For this part of the report, 6 crystals that contain mercury were calculated with vdW-DF-C09 in SIESTA 5.4.2, and their elastic constant C12, mean nearest-neighbour distance and elastic constant C11 are given in the table. The mean atomic mass in the table was not a result of the calculations but followed directly from the formula of each crystal.

```
crystal,mean atomic mass (u),C12 (GPa),mean nearest-neighbour distance (Å),C11 (GPa)
Cs2HgTe (Heusler),148.5,19.18,3.7467,25.51
Cs2HgSe (Heusler),136.3,22.16,3.6033,29.82
Cs2HgS (Heusler),124.6,23.35,3.5364,30.21
HgCl2 (R-3m),90.5,28.46,2.6860,53.24
MgHgO2 (R-3m),64.2,47.47,2.0261,142.85
HgSe (zinc blende),139.8,49.79,2.6886,60.13
```

When the crystals were compared, those with a higher elastic constant C11 mostly had a smaller mean nearest-neighbour distance. This did not hold for HgSe and HgCl2. The elastic constant C11 of HgSe was higher, 60.13 GPa against 53.24 GPa, yet its mean nearest-neighbour distance was larger, 2.6886 Å against 2.6860 Å. The mean nearest-neighbour distance ranged from 2.0261 Å for MgHgO2 to 3.7467 Å for Cs2HgTe. The mean nearest-neighbour distance increased steadily along the series Cs2HgS 3.5364 Å, Cs2HgSe 3.6033 Å, Cs2HgTe 3.7467 Å, in which one element moved down its group.